## Calculated shear modulus, formation energy and bulk modulus of crystals of four elements

The table below lists the shear modulus, formation energy and bulk modulus of 18 crystals of four elements. All values were calculated with PBE+D3 in SIESTA 5.4.2.

```
crystal               shear modulus (GPa)  formation energy (eV/atom)  bulk modulus (GPa)
MgZnAl4O8 (F-43m)                      94                     -2.9113              183.55
AlGa2InO6 (R3)                         91                     -2.0568              188.47
Ba2ZnHgO4 (P4/mmm)                     16                     -1.8689               51.80
MgZnPF (P-6m2)                         33                     -1.3612               77.06
NaAgBrCl (R3m)                          9                     -1.2423               30.31
Bi2IBrO2 (P4mm)                        23                     -1.2322               39.42
Sb2IBrO2 (P4mm)                        14                     -1.0915               40.30
In2Ag3BiO6 (C2/m)                      22                     -1.0507              105.08
Mg2CdHg2S5 (I-4m2)                     14                     -0.9061               59.28
K2Ag2TeSe (P4mm)                       11                     -0.6763               25.13
Li2Ag2TeSe (P4mm)                      13                     -0.5914               36.66
K4ZnAsP (R3m)                           8                     -0.4704               17.70
InAgTeS (I2_12_12_1)                   12                     -0.3690               49.11
AlGaSbP (P3m1)                         36                     -0.2845               62.83
AlGaSbAs (P3m1)                        34                     -0.2721               58.35
Al3InSb2As2 (Cmm2)                     31                     -0.2657               57.05
Sb2TeSeS (R3m)                         25                     -0.2601               38.66
BiSbTe2Se (R3m)                        25                     -0.2449               42.58
```

By and large, the bulk modulus and the shear modulus rise together here: where the bulk modulus is higher, the shear modulus is usually higher too. Mg2CdHg2S5 runs against this trend. Its bulk modulus is higher than that of Sb2TeSeS (59.28 GPa against 38.66 GPa), yet its shear modulus is lower (14 GPa against 25 GPa). The highest shear modulus in the table belongs to MgZnAl4O8, at 94 GPa. At the other end, K4ZnAsP has the lowest shear modulus, at 8 GPa. For the 5 entries that contain aluminium, the shear modulus averages 57 GPa. For all other entries the average is 17 GPa.

Keep in mind that such calculations say nothing about whether each of these crystals can actually be made. Some are known only from calculations.